Minimum optical phonon frequency, maximum zone-centre phonon frequency without LO shift and minimum direct gap for crystals of space group Pmn2_1

Calculated minimum optical phonon frequency, maximum zone-centre phonon frequency without LO shift and minimum direct gap of 14 crystals of space group Pmn2_1 are given below. Method: r2SCAN. Program: unnamed code.

\begin{tabular}{lrrr}
\hline
crystal & min. optical phonon at Γ (cm⁻¹) & max. phonon at Γ, no LO shift (cm⁻¹) & minimum direct gap (eV) \\
\hline
HgCdTe2 & 17.87 & 146 & 0.27 \\
ZnCdTe2 & 29.32 & 173 & 1.37 \\
InAlSb2 & 32.96 & 306 & 0.81 \\
ZnCdO2 & 57.55 & 543 & 0.53 \\
Zn2SeS & 58.58 & 319 & 2.15 \\
AlInP2 & 58.67 & 429 & 1.91 \\
ZnCu2SiS4 & 65.60 & 516 & 1.79 \\
Li2ZnSiS4 & 76.17 & 541 & 3.41 \\
LuHO2 & 85.98 & 3071 & 4.97 \\
GaAlP2 & 89.32 & 440 & 1.85 \\
FeSbI & 96.76 & 256 & 0.78 \\
GaHO2 & 158.02 & 2807 & 4.10 \\
SiCN2 & 161.78 & 1188 & 2.67 \\
AlHO2 & 286.46 & 2729 & 6.87 \\
\hline
\end{tabular}

The table shows a tendency toward a larger minimum direct gap in crystals with a higher maximum zone-centre phonon frequency without LO shift. ZnCdO2 and Zn2SeS depart from this. The maximum zone-centre phonon frequency without LO shift of ZnCdO2 is higher (543 cm⁻¹ against 319 cm⁻¹), but its minimum direct gap is smaller (0.53 eV against 2.15 eV).